Values of ionisation energy, electron affinity and minimum direct gap calculated for sheets that contain selenium

Calculated values of ionisation energy, electron affinity and minimum direct gap for 13 sheets that contain selenium are collected in the table. All calculations used HSE03 and were run in VASP 6.6.1. Before these calculations, the geometries were relaxed with PBE+D3(BJ).

```
crystal,form,ionisation energy (eV),electron affinity (eV),minimum direct gap (eV)
MoSe2,4 layers,5.2,4.0,1.87
Sb2Se3,2 layers,5.3,4.2,1.22
Sc2CdSe4,single layer,5.7,3.9,2.00
Bi2Se3,3 layers,5.8,5.1,0.68
ZrSe2,4 layers,5.9,5.2,1.59
ZrHfSe4,single layer,5.9,5.0,0.92
GaInSe2,2 layers,5.9,4.1,1.85
GeSnSe2S2,single layer,6.2,5.5,0.89
GeSn3Se8,2 layers,6.2,5.5,0.86
GaInSeS,single layer,6.3,4.2,2.06
SnSe2,2 layers,6.3,5.2,1.41
InSe,single layer,6.4,4.1,2.36
Y2Se3,single layer,7.2,4.5,3.16
```

The electron affinity broadly decreases as the minimum direct gap increases across the table. Y2Se3 is an exception: its minimum direct gap is larger than that of MoSe2 (3.16 eV against 1.87 eV), yet its electron affinity is larger (4.5 eV against 4.0 eV). Of the crystals listed, 3 contain tin. Their electron affinity averages 5.4 eV, that of the others 4.4 eV.